For 8 crystals that contain fluorine, the mean nearest-neighbour distance, transverse speed of sound and shear modulus shown below come from calculations with MACE-MPA-0, run in MACE.

| crystal | mean nearest-neighbour distance (Å) | transverse speed of sound (km/s) | shear modulus (GPa) |
|---|---|---|---|
| K2PdF4 (I4/mmm) | 2.2941 | 2.12 | 16 |
| Na4ClF3 (Pm-3m) | 2.5482 | 2.85 | 19 |
| ZrMnF6 (Fm-3m) | 2.0560 | 2.91 | 25 |
| NaMnF3 (cubic perovskite) | 2.2796 | 2.94 | 26 |
| MnTlF3 (cubic perovskite) | 2.3417 | 2.02 | 26 |
| KMnF3 (cubic perovskite) | 2.3154 | 3.06 | 30 |
| ZrNiF6 (Fm-3m) | 2.0127 | 3.42 | 39 |
| MgZn2CoF8 (P-1) | 2.0421 | 3.13 | 41 |

By and large, the higher the transverse speed of sound, the higher the shear modulus. Na4ClF3 and MnTlF3 go against this tendency. Na4ClF3 has the higher transverse speed of sound (2.85 km/s against 2.02 km/s), yet its shear modulus is lower than that of MnTlF3: 19 GPa compared with 26 GPa.